We calculated the densities of states near the Fermi level of 9 crystals that contain indium with PBEsol, using Quantum ESPRESSO. The results are shown in the table below. The atomic positions and cell shapes come from an earlier relaxation with PBE. The mean atomic mass is given for reference. It follows from the formula and is not something the calculations produce.

```
crystal	structure	DOS within 0.2 eV of the Fermi level (states/eV per atom)	mean atomic mass (u)
Zn2InN	Cmcm	0.2	65
InNi2Sb	Pmma	0.5	88
La3InC	Pm-3m	0.7	109
AlInO3	cubic perovskite	0.3	38
GaInAsN	R3m	0.3	68
In4As3N	P-43m	0.1	87
La3InSi	Pm-3m	1.1	112
La3InB	Pm-3m	1.0	108
In2NiCu2Au	P-6m2	0.3	102
```

The crystal with the highest density of states near the Fermi level is La3InSi (1.1 states/eV per atom), and the one with the lowest density of states near the Fermi level is In4As3N (0.1 states/eV per atom). The density of states near the Fermi level and the mean atomic mass tend to go together here. In most cases, a crystal whose density of states near the Fermi level is higher also has a mean atomic mass that is higher, although there can be exceptions. One exception is given by AlInO3 and In4As3N, with values of density of states near the Fermi level of 0.3 states/eV per atom and 0.1 states/eV per atom and values of mean atomic mass of 38 u and 87 u. Here the crystal with the higher density of states near the Fermi level, AlInO3, has the lower mean atomic mass. If we pick out the 3 crystals that contain lanthanum, their mean density of states near the Fermi level comes to 0.9 states/eV per atom. The others have a mean density of states near the Fermi level of 0.3 states/eV per atom.